**Computed band gaps for crystals of two elements**

For 10 crystals of two elements, the band gaps were calculated with PBE using Elk and are given below. Before these calculations, all structures had been relaxed with PBE+D3(BJ). Unlike the other columns, the mean atomic mass requires no calculation beyond the formula.

| crystal | structure | band gap (eV) | mean atomic mass (u) |
|---|---|---|---|
| HfCl3 | P6_3/mcm | 0.0 | 71 |
| Sb2S3 | R-3m | 0.2 | 68 |
| SnS2 | I-42d | 1.6 | 61 |
| CuBr | P4/nmm | 0.9 | 72 |
| NiTe2 | CdI2 type | 0.0 | 105 |
| CdI2 | R-3m | 2.0 | 122 |
| SiC3 | P-6m2 | 0.0 | 16 |
| GeS2 | P4_2/nmc | 1.0 | 46 |
| MoN | NiAs type | 0.0 | 55 |
| HfS2 | Pa-3 | 0.5 | 81 |

With nearly equal mean atomic mass, 71 u for HfCl3 and 72 u for CuBr, the two crystals still differ clearly in band gap, 0.0 eV compared with 0.9 eV. No clear link between the mean atomic mass and the band gap is apparent in these data.